Calculated mean nearest-neighbour distance, elastic constant C33 and elastic constant C13 of crystals of three elements

Calculations with PET-MAD-S 1.6 in UPET 0.3.1 give the mean nearest-neighbour distance, elastic constant C33 and elastic constant C13 of the 8 crystals of three elements listed here. Mean atomic masses are given for reference. They follow from the chemical formulas and are not results of the calculations.

| crystal | mean nearest-neighbour distance (Å) | C33 (GPa) | C13 (GPa) | mean atomic mass (u) |
|---|---|---|---|---|
| InB2P3 (P3m1) | 2.059 | 51.6 | 11.21 | 38.23 |
| TaNb2C3 (P-3m1) | 2.236 | 352.9 | 180.55 | 67.13 |
| Ni3Sn2P2 (R-3m) | 2.339 | 173.6 | 75.66 | 67.92 |
| LiY6Sc (P-6m2) | 3.465 | 62.1 | 16.58 | 73.17 |
| ZrWN2 (P-6) | 2.105 | 557.7 | 171.14 | 75.77 |
| AlCuPt2 (I-4m2) | 2.640 | 261.2 | 151.79 | 120.17 |
| CdPb2Se3 (P-3m1) | 2.974 | 77.5 | 41.75 | 127.29 |
| InTlSb4 (P6/mmm) | 3.102 | 24.9 | 12.47 | 134.37 |

Among these crystals, the elastic constant C33 is highest for ZrWN2 and lowest for InTlSb4, at 557.7 GPa and 24.9 GPa respectively. As a rule, the crystals with the higher elastic constant C33 are also those whose elastic constant C13 is higher. The trend does not hold everywhere. Compared with InTlSb4, InB2P3 has a higher elastic constant C33 (51.6 GPa against 24.9 GPa), but its elastic constant C13 is lower (11.21 GPa against 12.47 GPa).